The table lists 6 elemental crystals with their Drude plasma energy, Fermi velocity, volume per atom and product of resistivity and mean free path. All values were calculated with RPBE in SIESTA.

| crystal | structure | Drude plasma energy (eV) | mean Fermi velocity (×10⁵ m/s) | volume per atom (Å³) | resistivity × mean free path (×10⁻¹⁶ Ω m²) |
|---|---|---|---|---|---|
| K | hcp | 4.618 | 8.495 | 67.1 | 20.895 |
| K | bcc | 4.620 | 9.326 | 67.6 | 21.003 |
| Ca | fcc | 4.812 | 4.563 | 42.3 | 11.660 |
| Na | bcc | 6.049 | 11.216 | 38.6 | 14.487 |
| Mg | hcp | 7.577 | 10.034 | 23.5 | 9.881 |
| Ir | fcc | 10.287 | 7.471 | 14.7 | 3.778 |

K (bcc) has the largest volume per atom in the table, 67.6 Å³. Ir has the smallest, 14.7 Å³. Crystals with a larger volume per atom mostly have a lower Drude plasma energy. K (bcc) and K (hcp) break the tendency. With 67.6 Å³, K (bcc) has a larger volume per atom than K (hcp), which has 67.1 Å³. Yet the Drude plasma energy of K (bcc), 4.620 eV, is higher than that of K (hcp), 4.618 eV.